Using GPAW at the TASK level, we calculated the band gaps of 20 crystals that contain phosphorus. The results are tabulated below. These calculations start from structures that had already been relaxed with r2SCAN. The mean atomic mass column is taken from the formula rather than from the calculations.

| crystal | mean atomic mass (u) | band gap (eV) |
|---|---|---|
| YPtP (half-Heusler) | 105.0 | 0.182 |
| In4BiP3 (P-43m) | 95.1 | 0.470 |
| Ag6AsPSe8 (Pm) | 86.6 | 0.932 |
| AuP2 (P2_1/c) | 86.3 | 0.270 |
| In4SbP3 (Amm2) | 84.2 | 0.536 |
| Ca2Mg4Bi3P (P3m1) | 83.5 | 1.673 |
| In3AsP2 (Imm2) | 80.2 | 1.334 |
| In4AsP3 (P-43m) | 78.4 | 1.446 |
| AlInSbP (Pmm2) | 73.6 | 1.070 |
| Ga4BiP3 (P-43m) | 72.6 | 0.847 |
| Ga4SbP3 (Amm2) | 61.7 | 1.015 |
| Ga2AsP (Cm) | 61.3 | 2.198 |
| SrAl2P2 (P6_3/mmc) | 40.7 | 0.808 |
| Al4SbP3 (Amm2) | 40.3 | 1.140 |
| Al3InP4 (Amm2) | 40.0 | 2.293 |
| Al3AsP2 (Imm2) | 36.3 | 2.372 |
| MgSiP2 (I-42d) | 28.6 | 2.155 |
| B3AsP2 (P3m1) | 28.2 | 1.366 |
| NaPC (Pmmn) | 22.0 | 2.869 |
| Li3P (P6_3/mmc) | 12.9 | 1.765 |

The band gap and the mean atomic mass broadly move in opposite directions: crystals with a larger band gap mostly show a lower mean atomic mass. The tendency does not hold for Ca2Mg4Bi3P and SrAl2P2. The band gap is 1.673 eV for Ca2Mg4Bi3P and 0.808 eV for SrAl2P2, while the mean atomic mass is 83.5 u and 40.7 u respectively, so the mean atomic mass of Ca2Mg4Bi3P is higher.